For 19 crystals of space group P2/m we calculated the formation energy and volume per atom with PBE, using VASP 6.6.1. The results are collected in the table below. The column for mean atomic mass requires no calculation, since it is fixed by the formula of each crystal. Calculations with PBE typically overestimate volumes by a small amount and therefore underestimate densities slightly.

| crystal | mean atomic mass (u) | formation energy (eV/atom) | volume per atom (Å³) |
|---|---|---|---|
| Hf2TiWN4 | 81 | −1.29 | 10.8 |
| Sc7AlN8 | 28 | −1.78 | 11.2 |
| InAgB4C4 | 31 | 0.27 | 11.4 |
| GaCu7 | 64 | −0.02 | 12.4 |
| Sr5SbP2O12 | 41 | −2.32 | 12.8 |
| Co2NiPtSi8 | 50 | −0.44 | 13.8 |
| V2Fe3RuP12 | 41 | −0.45 | 13.8 |
| TaW2MoSi8 | 72 | −0.39 | 13.9 |
| Al5Co | 32 | −0.14 | 14.7 |
| Dy2MnZn3Cu6 | 80 | −0.21 | 15.8 |
| MnFe2PdAs8 | 73 | −0.25 | 16.3 |
| Y4SbClO4 | 58 | −2.89 | 18.5 |
| Sr3Mg3N4 | 39 | −0.55 | 18.7 |
| LaAlGaAu3 | 138 | −0.62 | 20.4 |
| Dy4Mn2Ga5 | 101 | −0.35 | 21.0 |
| Li6LaYSb4 | 63 | −0.86 | 22.3 |
| Si5Sn | 43 | 0.09 | 22.6 |
| Na2LiBi3S6 | 73 | −0.66 | 22.8 |
| Pb6Se5S | 139 | −0.56 | 29.5 |

Within this set, the formation energy does not vary with the mean atomic mass in any systematic way. Values of the formation energy range from −2.89 eV/atom for Y4SbClO4 to 0.27 eV/atom for InAgB4C4. The 3 crystals that contain antimony have a mean formation energy of −2.02 eV/atom, compared with −0.46 eV/atom for the remainder.